The minimum optical phonon frequency, mean nearest-neighbour distance and maximum zone-centre phonon frequency without LO shift below were calculated for 8 crystals of space group Cmcm with SevenNet-0, using SevenNet 0.13.0.

| crystal | min. optical phonon at Γ (cm⁻¹) | mean nearest-neighbour distance (Å) | max. phonon at Γ, no LO shift (cm⁻¹) |
|---|---|---|---|
| Al3NiCuIr | −54.6 | 2.4952 | 356.9 |
| Rb2PbO3 | −66.8 | 2.3604 | 548.3 |
| Cr2WB3 | 88.2 | 1.9963 | 788.0 |
| CrBiO4 | −142.7 | 1.9453 | 488.4 |
| NbCrO4 | 111.5 | 1.8919 | 910.6 |
| NbPO4 | 127.7 | 1.6414 | 962.8 |
| TaPO4 | 113.7 | 1.6384 | 972.2 |
| VPO4 | 139.8 | 1.6180 | 1008.0 |

Minimum optical phonon frequency and maximum zone-centre phonon frequency without LO shift mostly rise together: a higher minimum optical phonon frequency usually means a higher maximum zone-centre phonon frequency without LO shift. One exception is Al3NiCuIr compared with Rb2PbO3: a higher minimum optical phonon frequency (−54.6 cm⁻¹ against −66.8 cm⁻¹), but a lower maximum zone-centre phonon frequency without LO shift (356.9 cm⁻¹ against 548.3 cm⁻¹). The 3 crystals that contain phosphorus have a mean minimum optical phonon frequency of 127.1 cm⁻¹, the others one of −12.9 cm⁻¹. In this table a negative frequency denotes an imaginary mode. Its presence means the structure is unstable as given.